The table lists the elastic constant C12 and Debye temperature of 7 crystals of three elements, as calculated with MACE-MPA-0 in MACE 0.3.16.

```
crystal   structure  C12 (GPa)  elastic Debye temperature (K)
RbOs2S6       Fd-3m      48.41                          257.2
HfTaSi2        R-3m      56.89                          334.8
In3BN4        P-43m     132.14                          441.6
Ti2Al3Co       P4mm      93.42                          472.8
NbAl2Ru3     P4/mmm     133.76                          501.9
HfV2O6        P-3m1     171.43                          518.3
TiNb3N4       Pm-3m     150.04                          521.0
```

In general, the Debye temperature is higher where the elastic constant C12 is higher. An exception is seen for In3BN4 and Ti2Al3Co: In3BN4 has the higher elastic constant C12 of the two (132.14 GPa against 93.42 GPa), yet its Debye temperature is lower (441.6 K against 472.8 K). The Debye temperature ranges from 257.2 K for RbOs2S6 to 521.0 K for TiNb3N4.